Computed values of Debye temperature and elastic constant C11 for crystals of two elements

The table below contains 10 crystals of two elements, together with their Debye temperature and elastic constant C11 as calculated in VASP with PBEsol. The mean atomic masses are obtained from the formulas, not from the calculations.

| crystal | mean atomic mass (u) | elastic Debye temperature (K) | C11 (GPa) |
|---|---|---|---|
| ScSe (rock salt) | 62 | 355.5 | 223.58 |
| Al2Te3 (R-3c) | 87 | 244.5 | 98.32 |
| Mg2Pd (antifluorite) | 52 | 269.5 | 98.61 |
| SiSn3 (P-4m2) | 96 | 241.5 | 88.37 |
| CdSe (rock salt) | 96 | 244.5 | 124.60 |
| FeTe2 (Pa-3) | 104 | 389.0 | 267.88 |
| TbBi (rock salt) | 184 | 178.0 | 135.37 |
| Ga2Cu (P4/mmm) | 68 | 279.6 | 147.12 |
| RbCl (rock salt) | 60 | 174.1 | 39.37 |
| Au2Se (Pn-3m) | 158 | 50.2 | 68.48 |

The elastic constant C11 broadly follows the Debye temperature: where the Debye temperature is higher, the elastic constant C11 is mostly higher too. The tendency does not hold for every pair. For Al2Te3, the Debye temperature is higher than for TbBi (244.5 K and 178.0 K), but the elastic constant C11 is lower (98.32 GPa and 135.37 GPa). Among these crystals, the Debye temperature of FeTe2 is the highest, at 389.0 K. That of Au2Se is the lowest, at 50.2 K.